For 14 crystals of space group P4mm, the table gives the density, mean nearest-neighbour distance and formation energy as calculated with PBEsol in GPAW. Unlike the other values, the mean atomic mass follows directly from the formula.

| crystal | density (g/cm³) | mean nearest-neighbour distance (Å) | mean atomic mass (u) | formation energy (eV/atom) |
|---|---|---|---|---|
| LiLaAu4Ge4 | 9.99 | 2.6629 | 122.4 | -0.398 |
| TiCoCu2 | 7.99 | 2.4525 | 58.5 | -0.120 |
| TiPbSO2 | 6.46 | 2.1347 | 63.8 | -1.887 |
| TiNb2CoCu6 | 8.62 | 2.4857 | 67.4 | 0.018 |
| KIn2AsC | 4.60 | 2.5045 | 71.1 | 0.452 |
| Nb2CuAg | 9.19 | 2.7269 | 89.3 | 0.203 |
| Mg2ZnHgO4 | 6.96 | 2.0581 | 47.3 | -1.679 |
| TiTaCo9Mo | 10.50 | 2.4899 | 71.3 | -0.221 |
| BaHfS3 | 5.62 | 2.6720 | 82.4 | -1.871 |
| Mn3GaCo3Pb | 9.91 | 2.5046 | 77.3 | 0.199 |
| Ga4NiCu4Pt | 9.90 | 2.5326 | 78.7 | -0.156 |
| ZnAlPb | 7.55 | 2.7653 | 99.9 | 0.229 |
| AlNiCuRu | 8.52 | 2.4884 | 62.6 | -0.074 |
| W3MoS12 | 3.71 | 2.2090 | 64.5 | -0.058 |

ZnAlPb shows the largest mean nearest-neighbour distance in the table, at 2.7653 Å, while Mg2ZnHgO4 has the smallest, at 2.0581 Å. As a rule, where the mean atomic mass is higher, the mean nearest-neighbour distance is larger too. Compare LiLaAu4Ge4 with Nb2CuAg: LiLaAu4Ge4 has the higher mean atomic mass, 122.4 u against 89.3 u, while its mean nearest-neighbour distance of 2.6629 Å is smaller than the 2.7269 Å of Nb2CuAg.